## Calculated maximum zone-centre phonon frequency without LO shift, volume per atom and minimum optical phonon frequency of crystals of space group Pmm2 that contain oxygen

Table contents: maximum zone-centre phonon frequency without LO shift, volume per atom and minimum optical phonon frequency of 7 crystals of space group Pmm2 that contain oxygen, from CHGNet 0.3.0 calculations performed with the chgnet package.

| crystal | max. phonon at Γ, no LO shift (cm⁻¹) | volume per atom (Å³) | min. optical phonon at Γ (cm⁻¹) |
|---|---|---|---|
| HfV3O8 | 628 | 12.66 | -267 |
| MoTe3O12 | 879 | 14.23 | -131 |
| W3MoO12 | 1023 | 14.48 | -86 |
| Zr2HfNbO8 | 577 | 11.46 | -77 |
| HfNb3O8 | 597 | 11.19 | -58 |
| Hf11VO24 | 730 | 11.29 | -47 |
| Li2TiTeO6 | 756 | 12.00 | 94 |

In most cases the maximum zone-centre phonon frequency without LO shift is higher where the volume per atom is larger. HfV3O8 deviates from this trend: its volume per atom (12.66 Å³) exceeds that of Hf11VO24 (11.29 Å³), yet its maximum zone-centre phonon frequency without LO shift (628 cm⁻¹) is lower than that of Hf11VO24 (730 cm⁻¹). Crystals that contain hafnium (4 in total) show a mean volume per atom of 11.65 Å³, compared with 13.57 Å³ for the others. Phonon frequencies with a negative sign correspond to imaginary modes and mark the structure as unstable in its present form.